Results for crystals of three elements: mean nearest-neighbour distance, band gap and density

The table below lists the mean nearest-neighbour distance, band gap and density of 6 crystals of three elements, all of which I calculated with AM05 in SIESTA 5.4.2.

```
crystal  structure  mean nearest-neighbour distance (Å)  band gap (eV)  density (g/cm³)
LiHS          Pcca                                 1.76           3.36              1.4
CaTiO3        Amm2                                 1.98           2.16              3.9
AlIn3O6         R3                                 2.01           1.54              6.6
ZnCdSe2       P3m1                                 2.52           0.86              5.4
SrPd2P2     I4/mmm                                 2.53           0.00              7.0
WSiGe         I4mm                                 2.63           0.00             11.1
```

There is a rough trend in the table. The crystals with a larger mean nearest-neighbour distance usually have a smaller band gap.